## Calculated density of states near the Fermi level and volume per atom for crystals that contain hafnium

In this exercise we look at 13 crystals that contain hafnium. Their density of states near the Fermi level and volume per atom were calculated with LAK, using VASP 6.6.1, and are listed in the table.

```
crystal,structure,DOS within 0.2 eV of the Fermi level (states/eV per atom),volume per atom (Å³)
HfTi2Ni2Si3,Pm,0.79,14.91
HfBe2,P6/mmm,0.46,13.29
Sr2HfFeO6,Fm-3m,0.43,12.35
Hf2Cu,I4/mmm,0.42,19.36
HfV2C3,P-3m1,0.35,10.26
HfTa2WC4,R3m,0.29,11.40
HfTaCN,R3m,0.29,11.65
HfAl3,I4/mmm,0.29,17.27
Hf2Ta2NbC5,Imm2,0.28,11.89
Hf5Al2C3,R-3m,0.25,15.99
HfTa4C5,C2/m,0.25,11.56
Zr3HfSi2Ge2,Pm,0.20,18.51
HfPd3,Cu3Au type,0.19,16.70
```

Hf2Cu has the largest volume per atom in the table, 19.36 Å³, and HfV2C3 the smallest, 10.26 Å³. No clear connection between volume per atom and density of states near the Fermi level appears among the crystals listed. The 6 crystals that contain carbon have a mean volume per atom of 12.12 Å³. For the others, the mean is 16.06 Å³.